## Density, mean nearest-neighbour distance, minimum direct gap and formation energy for crystals of space group I-4

The table lists 11 crystals of space group I-4 with their density, mean nearest-neighbour distance, minimum direct gap and formation energy, calculated with WC in GPAW.

| crystal | density (g/cm³) | mean nearest-neighbour distance (Å) | minimum direct gap (eV) | formation energy (eV/atom) |
|---|---|---|---|---|
| In2CdTe4 | 5.915 | 2.803 | 0.77 | -0.3186 |
| GaCu2BSe4 | 5.686 | 2.203 | 0.86 | -0.2888 |
| CdCuAgSiSe4 | 5.557 | 2.400 | 0.21 | -0.3345 |
| Be2GeSnAs4 | 5.065 | 2.319 | 0.83 | -0.1624 |
| Ga5As4P | 5.013 | 2.421 | 0.58 | -0.3231 |
| LiIn2AgS4 | 4.224 | 2.453 | 1.19 | -0.6935 |
| BSbO4 | 4.110 | 1.542 | 3.18 | -1.6647 |
| Al4Sb2AsP | 3.783 | 2.467 | 1.14 | -0.3149 |
| BAsO4 | 3.558 | 1.513 | 4.89 | -1.6956 |
| BNO4 | 3.057 | 1.393 | 6.61 | -0.8186 |
| BPO4 | 2.725 | 1.480 | 7.54 | -2.3371 |

As a rule, the minimum direct gap falls as the mean nearest-neighbour distance rises in this table. Against the tendency, the minimum direct gap of LiIn2AgS4 is larger than that of Be2GeSnAs4 (1.19 eV against 0.83 eV), although LiIn2AgS4 has the larger mean nearest-neighbour distance (2.453 Å against 2.319 Å). The tendency is also not followed by Al4Sb2AsP when compared with CdCuAgSiSe4. Although a larger mean nearest-neighbour distance is recorded for Al4Sb2AsP (2.467 Å, against 2.400 Å for CdCuAgSiSe4), its minimum direct gap of 1.14 eV is larger than that of CdCuAgSiSe4, which is 0.21 eV. A steady rise in the mean nearest-neighbour distance is found down the group in BNO4 1.393 Å, BPO4 1.480 Å, BAsO4 1.513 Å, BSbO4 1.542 Å.